# Young's modulus, elastic constant C12, formation energy and Poisson's ratio of crystals of space group P-42m

Below you will find 10 crystals of space group P-42m with their Young's modulus, elastic constant C12, formation energy and Poisson's ratio, all of them computed with PET-OMat-S in UPET 0.3.1.

```
crystal,Young's modulus (GPa),C12 (GPa),formation energy (eV/atom),Poisson's ratio
Y2ScGaN4,115,104.5,-1.20,0.3431
YAl2GaN4,155,122.7,-1.06,0.3319
ScAl2InN4,192,119.3,-1.05,0.2934
ScAlGa2N4,197,128.7,-0.96,0.2942
ScGaB2N4,136,161.4,-0.63,0.3955
Al5In3Au4,66,70.9,-0.34,0.3644
AlIn7P8,84,46.9,-0.28,0.2722
Ga2CoTe4,37,25.9,-0.18,0.3024
Cu2AuAsS4,53,63.9,-0.08,0.3734
Si14SnPb,118,52.3,0.13,0.2421
```

- ScAlGa2N4 has the highest Young's modulus in the table, 197 GPa, and Ga2CoTe4 the lowest, 37 GPa.
- On the whole, the Young's modulus tends to be higher where the elastic constant C12 is higher.
- Compare ScGaB2N4 and ScAl2InN4: the elastic constant C12 is higher for ScGaB2N4 (161.4 GPa, against 119.3 GPa), but the Young's modulus is lower (136 GPa, against 192 GPa).
- Al5In3Au4 and Si14SnPb go against the tendency as well: Al5In3Au4 has the higher elastic constant C12 (70.9 GPa against 52.3 GPa), yet its Young's modulus of 66 GPa is lower than the 118 GPa of Si14SnPb.
- On average, the Young's modulus is 159 GPa for the 5 crystals that contain nitrogen and 72 GPa for the remaining ones.

One limitation is that calculations of this kind can't tell whether all these crystals can be made. Some of them have only been described on paper.